Calculated surface energy, ionisation energy, electron affinity and minimum direct gap of films that contain selenium

Each row is one of 8 films that contain selenium. The columns give the surface energy, ionisation energy, electron affinity and minimum direct gap. These were calculated in GPAW 26.7.0 with PBE.

```
crystal           crystal structure    film  surface energy (J/m²)  ionisation energy (eV)  electron affinity (eV)  minimum direct gap (eV)
In2Sb2Te5Se(010)                 Cm   8.5 Å                   0.10                   5.202                     4.0                      1.2
HgSe(110)               zinc blende  11.1 Å                   0.15                   5.328                     5.0                      0.4
MgHg2Te2Se(100)               I-4m2   6.9 Å                   0.20                   5.211                     4.3                      0.9
InCuSe2(100)                 Pmn2_1   8.3 Å                   0.26                   4.924                     4.5                      0.4
Zn2SeS(010)                  Pmc2_1  13.7 Å                   0.31                   5.697                     4.0                      1.7
Bi2SeO2(101)                 I4/mmm  11.2 Å                   0.34                   4.580                     3.3                      1.5
ZnAg2SiSe4(100)                 I-4  12.0 Å                   0.35                   5.743                     4.5                      1.4
BeSe(110)               zinc blende  20.1 Å                   0.50                   5.918                     3.6                      2.8
```

The electron affinity is largest for HgSe(110) (5.0 eV) and smallest for Bi2SeO2(101) (3.3 eV). The minimum direct gap and the electron affinity tend to move in opposite directions. A larger minimum direct gap mostly goes with a smaller electron affinity. Compare ZnAg2SiSe4(100) and MgHg2Te2Se(100). ZnAg2SiSe4(100) has a larger minimum direct gap, 1.4 eV against 0.9 eV. Yet its electron affinity is larger, 4.5 eV against 4.3 eV.